Here we consider 11 crystals of three elements and report their maximum atomic spin moments, which were calculated at the PBE+D3(BJ) level with GPAW. Unlike the other columns, the mean atomic mass is fixed by the formula and needs no calculation.

```
crystal           mean atomic mass (u)  max. spin moment of an atom (μB)
Mn2FeO6 (Cmce)                      29                               2.8
NbFeTe3 (P2_1/m)                   106                               2.0
Fe3Te2Se (P4mm)                     84                               2.0
VPt3S8 (P2/m)                       74                               1.2
Hf2VS6 (C2/m)                       67                               1.0
NbVS4 (Pm)                          45                               0.8
TiAlO3 (P3m1)                       25                               0.7
CuSiO3 (Pmma)                       28                               0.7
VWO4 (P-6m2)                        50                               0.6
Re4Te3Se5 (P3m1)                   127                               0.4
TiPtTe4 (P2/m)                     126                               0.1
```

Within this table, the maximum atomic spin moment and the mean atomic mass show no clear relation to each other. The maximum atomic spin moment ranges from 0.1 μB for TiPtTe4 to 2.8 μB for Mn2FeO6. The mean maximum atomic spin moment is 2.3 μB among the 3 crystals that contain iron and 0.7 μB among the remaining ones.